## Survey of crystals of space group I4/mmm: shear modulus and elastic constant C13

Below are 10 crystals of space group I4/mmm with their shear modulus and elastic constant C13. Every value comes from a PET-OMat-S+D3(BJ) calculation in UPET.

| crystal | shear modulus (GPa) | C13 (GPa) |
|---|---|---|
| Ba4Sb2O | 21.26 | 20.7 |
| Mg4ZnO5 | 113.06 | 104.0 |
| Ba4Bi2O | 19.85 | 19.6 |
| Ba4As2O | 23.78 | 21.5 |
| K5Sr2As3 | 11.79 | 11.0 |
| Sc4InN5 | 138.51 | 110.0 |
| Cs5Sr2Bi3 | 7.58 | 8.2 |
| Cs5Sr2Sb3 | 8.54 | 9.6 |
| Y2Sc3N5 | 140.12 | 84.8 |
| Sc3In2N5 | 122.86 | 116.7 |

There is a tendency for the shear modulus to be higher in crystals whose elastic constant C13 is higher. Compare Sc3In2N5 with Y2Sc3N5: a higher elastic constant C13 for Sc3In2N5 (116.7 GPa against 84.8 GPa) comes with a lower shear modulus (122.86 GPa against 140.12 GPa).